# Density of states near the Fermi level and distance to the site's neighbours of point defects in crystals that contain silver: calculated values

The density of states near the Fermi level and distance to the site's neighbours of 8 point defects in crystals that contain silver are given below. These values come from calculations with PBE in VASP 6.6.1.

| crystal | crystal structure | defect | DOS within 0.4 eV of the Fermi level (states/eV per atom) | mean distance to neighbours (Å) |
|---|---|---|---|---|
| LiAg2Sn | Heusler | 25% Cd | 0.22 | 2.994 |
| Al6Co3AgRu2 | P-3m1 | 5.56% Cd | 0.50 | 2.842 |
| AgPt | WC type | 8.33% Ni | 0.55 | 2.816 |
| Mg2CuAgSb2 | R3m | Mn-doped, cell of 24 atoms | 0.24 | 2.754 |
| AlCu2Ag | P2/m | 25% Au | 0.29 | 2.729 |
| Al2NiAgRu | I4mm | Pd-doped, cell of 25 atoms | 0.42 | 2.724 |
| Al2NiCu2Ag | P4mm | Li-doped, cell of 24 atoms | 0.29 | 2.571 |
| SrAg2Si2 | I4/mmm | As-doped, cell of 25 atoms | 0.30 | 2.418 |

Now we compare the distance to the site's neighbours with the density of states near the Fermi level. In this table, no clear relation between them can be seen.